We calculated the ionisation energy, band gap and electron affinity of 6 sheets that contain sulfur with PBEsol+D3(BJ). The calculations were run in PySCF 2.15.1. The results are in the table. The crystal structures were relaxed with PBE+D3(BJ) before these calculations.

```
crystal	form	ionisation energy (eV)	band gap (eV)	electron affinity (eV)
SnS2	turned 180°, S over Sn	7.0	1.4	5.65
Al2SeS	2 layers	5.8	1.6	4.16
In2SeS	2 layers	5.8	1.1	4.72
InS	2 layers	5.8	1.9	3.92
SnSeS	single layer	6.2	0.9	5.31
GeSnSe2S2	single layer	5.8	0.2	5.61
```

There is a trend in the table. Crystals with a higher ionisation energy tend to have a larger electron affinity. Compare SnSeS with GeSnSe2S2. The ionisation energy is higher for SnSeS (6.2 eV) than for GeSnSe2S2 (5.8 eV). But the electron affinity of SnSeS (5.31 eV) is smaller than that of GeSnSe2S2 (5.61 eV). We split the table into two groups. The 3 crystals that contain tin have a mean electron affinity of 5.52 eV. The others average 4.27 eV. The largest electron affinity belongs to SnS2, with 5.65 eV. The smallest electron affinity belongs to InS, with 3.92 eV.